This entry collects the bulk modulus, mean nearest-neighbour distance, Young's modulus and Debye temperature of 8 crystals that contain tantalum. All values come from PET-OMat-S calculations run in UPET.

```
crystal           bulk modulus (GPa)  mean nearest-neighbour distance (Å)  Young's modulus (GPa)  elastic Debye temperature (K)
Ta2W3CN4 (P3m1)                  347                                 2.20                    473                          524.9
TaN (P-62m)                      308                                 2.09                    451                          523.5
TaCoCuIr (Pmmm)                  237                                 2.63                    282                          373.0
HfTa2CrN4 (P3m1)                 198                                 1.99                    136                          311.4
TaNb3P4 (Pmm2)                   190                                 2.55                    299                          523.7
Ti3TaMn4 (Fmmm)                  181                                 2.59                    176                          393.8
TaAlCoCu (P4mm)                  166                                 2.53                    193                          376.2
TaFeS2O2 (P2/m)                  111                                 2.17                    126                          379.7
```

Of the crystals in the table, Ta2W3CN4 has the highest bulk modulus, at 347 GPa, and TaFeS2O2 has the lowest, at 111 GPa. Sorting the table by bulk modulus shows the Young's modulus changing in the same direction in most cases, if not in all. Compare HfTa2CrN4 with TaAlCoCu. The former has the higher bulk modulus, 198 GPa against 166 GPa, but its Young's modulus is lower, 136 GPa against 193 GPa. Averaged over the 3 crystals that contain nitrogen, the bulk modulus is 284 GPa, against 177 GPa for the rest.